**Crystals of space group I4/mmm: birefringence, band gap, minimum optical phonon frequency and volume per atom**

Here are 9 crystals of space group I4/mmm. Their birefringence, band gap, minimum optical phonon frequency and volume per atom were calculated with PBEsol in the unnamed code.

| crystal | birefringence, extraordinary less ordinary index | band gap (eV) | min. optical phonon at Γ (cm⁻¹) | volume per atom (Å³) |
|---|---|---|---|---|
| BaO2 | 0.0677 | 2.064 | 161.3 | 16.03 |
| Ba2ZrO4 | 0.0366 | 2.996 | 78.0 | 16.56 |
| Ba2SnO4 | 0.0366 | 2.792 | 86.7 | 16.20 |
| Ba2HfO4 | 0.0316 | 3.358 | 82.0 | 16.38 |
| K2Na3F5 | -0.0118 | 5.828 | 61.9 | 15.28 |
| PaNa3F8 | -0.0120 | 4.452 | 49.5 | 13.47 |
| Ba2GeO4 | -0.0241 | 2.504 | 102.3 | 14.60 |
| Li3SbO4 | -0.0446 | 1.962 | -132.5 | 9.18 |
| SiPb2O4 | -0.2659 | 1.377 | -48.4 | 12.74 |

The birefringence ranges from -0.2659 for SiPb2O4 to 0.0677 for BaO2. The birefringence and the volume per atom tend to move together: higher birefringence, larger volume per atom.

Compare BaO2 and Ba2HfO4: the birefringence of BaO2 is higher (0.0677 against 0.0316), while its volume per atom is smaller (16.03 Å³ against 16.38 Å³). Split the table: the 5 crystals that contain barium average 0.0297 in birefringence, the others -0.0836.

PBEsol usually underestimates band gaps compared with measurement. The negative values here mark imaginary phonon frequencies, and those mean the structure isn't stable in this form.